### Table of crystals of space group P3m1: elastic constant C13 and bulk modulus

Calculated elastic constant C13 and bulk modulus are given for 12 crystals of space group P3m1. The calculations were done with PBE+D4 in CP2K 2026.2.

```
crystal     C13 (GPa)  bulk modulus (GPa)
AlIn2AsP2       37.77                  67
Al2SbAs         28.90                  61
In4TeSe2S       14.47                  28
AlBBiAs         23.36                  72
Al4TeSe2S       11.45                  33
InBPN           51.69                 132
Zn3HgSe2S2      41.64                  63
GaInN2          87.61                 147
Al2InAs3        35.26                  66
In3SbP2         31.69                  54
AlIn2Sb2P       29.43                  52
Al2GaAs3        36.25                  72
```

Crystals with a higher elastic constant C13 mostly have a higher bulk modulus as well. This is a tendency, not a strict rule. Against this tendency, the bulk modulus of Zn3HgSe2S2 (63 GPa) is lower than that of AlBBiAs (72 GPa), although Zn3HgSe2S2 has a higher elastic constant C13 (41.64 GPa against 23.36 GPa). Of all entries, the elastic constant C13 of GaInN2 is highest (87.61 GPa). That of Al4TeSe2S is lowest (11.45 GPa). Averaged over the 3 crystals that contain sulfur, the elastic constant C13 is 22.52 GPa. Averaged over the others, it is 40.22 GPa. Whether each of these crystals can actually be made is not shown by such calculations. Some are known only on paper.